Comparison of crystals that contain germanium by Debye temperature, shear modulus and density

For 17 crystals that contain germanium, the table gives the Debye temperature, shear modulus and density. These are calculated values, obtained with rigid-ion Morse in LAMMPS.

```
crystal     structure  elastic Debye temperature (K)  shear modulus (GPa)  density (g/cm³)
SiGe2SnO8         P-1                            762                143.9             5.98
SiGe2SnO8        C2/m                            756                143.3             5.97
SiGe2SnO8        Immm                            753                140.1             5.93
Ti2GeSnO8         P-1                            750                134.5             5.45
SiGe2SnO8        P2/m                            736                133.9             5.97
SiGeSn2O8        Cmm2                            711                136.5             6.23
MgTiGeO5         Amm2                            655                 81.1             4.17
MgGe2O5          Cmcm                            642                 87.6             4.81
Mg2SiGeO6        C2/m                            641                 72.0             4.50
Li8SiGeO8        Amm2                            620                 42.6             2.75
Sr2SiGeO6       Fm-3m                            608                 93.1             5.70
MgZn3Ge2O8       R-3m                            604                 89.7             5.78
Ba2ZrGeO6      P4/mmm                            560                107.1             6.59
SiGeSn2O8       I-4m2                            537                 74.4             5.75
SrCoGe2O6        C2/c                            398                 39.2             4.92
Ti2GeO6          C222                            339                 18.6             2.64
Ti2GeSnO8          P3                            297                 15.7             2.45
```

As a rough rule in this set, the higher the shear modulus, the higher the density, with some pairs breaking the pattern. Compare SiGe2SnO8 (Immm) with Ba2ZrGeO6. The shear modulus is 140.1 GPa for SiGe2SnO8 (Immm) and 107.1 GPa for Ba2ZrGeO6, so SiGe2SnO8 (Immm) has the higher shear modulus. Even so, its density is lower: 5.93 g/cm³ against 6.59 g/cm³. Among these crystals, 4 contain titanium. Their mean density is 3.68 g/cm³, while the rest have a mean density of 5.45 g/cm³.